**A table of defect formation energy and gap between filled and empty levels for point defects in crystals that contain zinc**

Here we have 6 point defects in crystals that contain zinc, and for each one the defect formation energy and gap between filled and empty levels were calculated with PBEsol, using GPAW 26.7.0.

```
crystal    crystal structure                                      defect  defect formation energy (eV)  gap between filled and empty levels (eV)
Ca2ZnN2               I4/mmm            H interstitial, cell of 26 atoms                          0.08                                     0.000
Zn3AlInO6                R3m  Zn vacancy (site 2 of 3), cell of 32 atoms                          5.80                                     0.000
MgZnHgTe3               P3m1         Mg-on-Zn antisite, cell of 24 atoms                         -0.91                                     0.532
ZnHgS2                   R3m         Zn-on-Hg antisite, cell of 28 atoms                         -1.34                                     0.547
CdZnS2                 P-4m2         Cd-on-Zn antisite, cell of 32 atoms                          0.35                                     1.335
Zn5CdS6                 P3m1   S vacancy (site 2 of 6), cell of 47 atoms                          3.75                                     1.417
```

Of the crystals here, 3 contain sulfur. Their mean gap between filled and empty levels is 1.100 eV, against 0.177 eV for the others. As far as this table goes, the defect formation energy and the gap between filled and empty levels have no clear connection.